This log entry collects the volume per atom and formation energy of 8 crystals that contain cadmium, calculated at the PBE level in SIESTA 5.4.2. For reference, the mean atomic mass is read off the formula rather than calculated.

| crystal | volume per atom (Å³) | formation energy (eV/atom) | mean atomic mass (u) |
|---|---|---|---|
| CdGeN2 (R3m) | 14.3 | 0.21 | 53 |
| Mg2TlCd (F-43m) | 24.6 | 0.04 | 91 |
| Mg3CdCo2Te6 (Pm) | 31.8 | -0.25 | 89 |
| Cd2PCl (P3m1) | 29.2 | -0.41 | 73 |
| ZnCd2S3 (Cmc2_1) | 24.3 | -0.69 | 64 |
| Cd4SeS3 (Pm) | 26.5 | -0.70 | 78 |
| CdFeO2 (Pmmm) | 12.1 | -0.90 | 50 |
| CaCdPCl (Pmm2) | 23.8 | -1.13 | 55 |

At the top of the range sits Mg3CdCo2Te6, with a volume per atom of 31.8 Å³. CdFeO2 is at the bottom with 12.1 Å³. On the whole, volume per atom and mean atomic mass rise together. Where the volume per atom is larger, the mean atomic mass is mostly higher too.

Compared with Mg2TlCd, Cd2PCl has a larger volume per atom, 29.2 Å³ against 24.6 Å³, and nevertheless a lower mean atomic mass, 73 u against 91 u. Mg2TlCd and ZnCd2S3 have nearly the same volume per atom (24.6 Å³ and 24.3 Å³), but their mean atomic mass differs clearly: 91 u against 64 u.